**Mean nearest-neighbour distance and basal-plane lattice thermal conductivity at 300 K of crystals of space group P-4m2**

The mean nearest-neighbour distance and basal-plane lattice thermal conductivity at 300 K given here for 8 crystals of space group P-4m2 were obtained by calculation, with PET-OMAD-S+D3(BJ) as the method and UPET as the code.

```
crystal	mean nearest-neighbour distance (Å)	basal-plane lattice thermal conductivity at 300 K (W/(m K))
AlInAs2	2.49	17.7
B2SbAs	2.12	211.2
Be2TeSe	2.27	72.2
Al5GaP6	2.35	44.9
Al5GaSb6	2.63	31.1
Al2SbP	2.44	33.0
GaAlSb2	2.62	31.1
Al5GaAs6	2.43	37.5
```

Comparing the columns shows that a lower basal-plane lattice thermal conductivity at 300 K mostly accompanies a larger mean nearest-neighbour distance, even if the pattern has exceptions. The comparison between Al5GaSb6 and AlInAs2 departs from this pattern, since Al5GaSb6 has the larger mean nearest-neighbour distance, 2.63 Å against 2.49 Å, while its basal-plane lattice thermal conductivity at 300 K is higher, 31.1 W/(m K) against 17.7 W/(m K). Of the crystals in the table, B2SbAs has the highest basal-plane lattice thermal conductivity at 300 K, at 211.2 W/(m K), and AlInAs2 the lowest basal-plane lattice thermal conductivity at 300 K, at 17.7 W/(m K).